We ran PBEsol calculations in VASP 6.6.1 on 10 crystals that contain magnesium, and the table shows the resulting Young's modulus, effective electron mass, longitudinal speed of sound and elastic constant C44.

| crystal | structure | Young's modulus (GPa) | electron mass (mₑ) | longitudinal speed of sound (km/s) | C44 (GPa) |
|---|---|---|---|---|---|
| Mg4Ta2S9 | P-3c1 | 47 | 0.47 | 4.80 | 7.84 |
| Rb2BaMgP2O8 | P-3m1 | 101 | 0.42 | 5.40 | 26.59 |
| SrMgSe2 | R-3m | 77 | 0.40 | 4.57 | 35.04 |
| MgGeO3 | R32 | 261 | 0.30 | 8.06 | 101.42 |
| Mg2ZnCdS4 | R-3m | 110 | 0.28 | 5.83 | 41.42 |
| Mg3CdSeS3 | P3m1 | 46 | 0.21 | 5.03 | 15.01 |
| MgCd3SeS3 | R3m | 46 | 0.14 | 4.25 | 14.56 |
| Mg3Zn2CdSe6 | P31m | 47 | 0.12 | 4.21 | 14.73 |
| MgCd3Se2S2 | R3m | 44 | 0.11 | 4.06 | 13.91 |
| CsMgBi | P4/nmm | 27 | 0.08 | 2.43 | 7.09 |

The effective electron mass and the longitudinal speed of sound broadly move together here, with a larger effective electron mass typically paired with a higher longitudinal speed of sound. Mg4Ta2S9 and MgGeO3 break the pattern: Mg4Ta2S9 has the larger effective electron mass of the two (0.47 mₑ versus 0.30 mₑ), and still its longitudinal speed of sound (4.80 km/s) is lower than that of MgGeO3 (8.06 km/s).